I ran MACE-MPA-0 calculations in MACE for 13 crystals of space group P4/mmm that contain iridium. The table gives their transverse speed of sound and volume per atom.

```
crystal    transverse speed of sound (km/s)  volume per atom (Å³)
Co2NiIr                               3.180                12.078
TiCo2Ir                               2.929                12.729
TaCo2Ir                               3.079                13.235
CrIr                                  3.409                13.316
Al2CuIr                               2.660                13.382
VIr                                   2.828                13.819
AlGaIr2                               2.366                13.913
Ba2TaIrO6                             2.872                14.064
TiIr2W                                2.397                14.883
TiTaIr2                               2.378                15.441
InPt2Ir                               1.996                16.253
Al4CuIr                               3.014                16.736
Hf2NiIr                               1.394                16.954
```

Crystals with a higher transverse speed of sound mostly have a smaller volume per atom. It is a tendency, not a strict rule. Al4CuIr is one case that doesn't fit. Its transverse speed of sound of 3.014 km/s is higher than the 2.366 km/s of AlGaIr2. Its volume per atom of 16.736 Å³ is larger than the 13.913 Å³ of AlGaIr2. The volume per atom of Hf2NiIr is the largest here, 16.954 Å³. The volume per atom of Co2NiIr is the smallest, 12.078 Å³. For the 3 crystals that contain cobalt, I get a mean volume per atom of 12.681 Å³. The remaining ones give 14.876 Å³.